# Table of density of states near the Fermi level and net spin moment per atom for films with (10-10) faces

I calculated the density of states near the Fermi level and net spin moment per atom of 7 films with (10-10) faces with PBE, using VASP, and the table lists the results. Before these calculations I relaxed the crystal structures with a different method, PBEsol.

| crystal | crystal structure | film | DOS within 0.2 eV of the Fermi level (states/eV per atom) | net moment per atom (μB) |
|---|---|---|---|---|
| Co(10-10) | hcp | 12.8 Å | 0.89 | 1.644 |
| CrTe(10-10) | NiAs type | 3.5 Å | 0.34 | 1.992 |
| Fe5Ge3Sn2(10-10) | – | 7 Å, Sn at the surface | 0.89 | 0.881 |
| FeCo(10-10) | R-3m | 5.7 Å | 1.07 | 2.210 |
| Mn3CrTe4(10-10) | P-3m1 | 7.1 Å | 0.70 | 1.924 |
| AlCo(10-10) | R-3m | 6.2 Å | 0.96 | 0.337 |
| CoSn(10-10) | P6/mmm | 10.5 Å | 0.83 | 0.068 |

Knowing the net spin moment per atom of a crystal in this table tells little about its density of states near the Fermi level. I find the highest density of states near the Fermi level for FeCo(10-10) and the lowest for CrTe(10-10), at 1.07 states/eV per atom and 0.34 states/eV per atom respectively. Averaged over the 4 crystals that contain cobalt, the density of states near the Fermi level comes to 0.94 states/eV per atom, against 0.64 states/eV per atom for the rest.